This table lists the band gap and effective electron mass of 8 crystals of space group Cmm2, calculated with mBJ in VASP. These calculations start from structures that were relaxed with r2SCAN beforehand. The mean atomic mass isn't a calculated result. It follows directly from the formula.

```
crystal,mean atomic mass (u),band gap (eV),electron mass (mₑ)
AlIn3Sb2P2,85,0.725,0.102
AlIn3As2P2,73,1.501,0.120
Sr2Ca2As2O,60,1.839,0.360
Hf2SiSnO8,53,4.811,0.611
MgCdB4H16,9,6.799,0.809
ZrHf2SiO8,50,4.147,1.234
V2MoO8,30,1.748,1.324
Zr2HfTiO8,45,3.513,1.418
```

At 1.418 mₑ, the effective electron mass of Zr2HfTiO8 is the largest effective electron mass here. The smallest effective electron mass is that of AlIn3Sb2P2, at 0.102 mₑ. The effective electron mass and the mean atomic mass mostly move in opposite directions, so a larger effective electron mass usually means a lower mean atomic mass. Zr2HfTiO8 doesn't follow this tendency: its effective electron mass is larger than that of MgCdB4H16 (1.418 mₑ against 0.809 mₑ), yet its mean atomic mass is higher (45 u against 9 u). For the 5 crystals that contain oxygen, the mean effective electron mass comes to 0.989 mₑ. The remaining crystals average 0.344 mₑ.